For 11 point defects in crystals that contain magnesium, the gap between filled and empty levels and maximum shift of a host atom were calculated with r2SCAN using VASP, and the results are collected below.

| crystal | crystal structure | defect | gap between filled and empty levels (eV) | max. shift of a host atom (Å) |
|---|---|---|---|---|
| Mg4ZnO5 | C2/m | Zn-on-Mg antisite (site 2 of 2), cell of 30 atoms | 4.09 | 0.033 |
| Ba3MgNb2O9 | P-3m1 | Ba vacancy (site 1 of 2), cell of 29 atoms | 0.00 | 0.065 |
| Mg5ZnS6 | C2/m | Mg vacancy (site 2 of 3), cell of 23 atoms | 0.00 | 0.089 |
| Mg4SiSnO8 | F-43m | O vacancy (next to 1 Si), cell of 27 atoms | 1.83 | 0.103 |
| Mg2SeS | R3m | Se-on-S antisite (site 2 of 2), cell of 32 atoms | 3.49 | 0.110 |
| Mg2FeH6 | Fm-3m | Fe vacancy, cell of 35 atoms | 0.40 | 0.138 |
| MgSO4 | Cmcm | O vacancy (3-fold site), cell of 35 atoms | 5.63 | 0.195 |
| MgZn2O3 | Cm | Mg vacancy (site 1 of 2), cell of 35 atoms | 0.00 | 0.234 |
| MgZn2Cd3O6 | P3m1 | O vacancy (site 3 of 6), cell of 35 atoms | 0.18 | 0.311 |
| MgZn5O6 | P3m1 | H interstitial, cell of 37 atoms | 0.00 | 0.708 |
| Mg4ZnHgSe2S4 | Cm | Mg vacancy (site 3 of 4), cell of 23 atoms | 1.39 | 0.843 |

No clear link between the maximum shift of a host atom and the gap between filled and empty levels shows up in these results.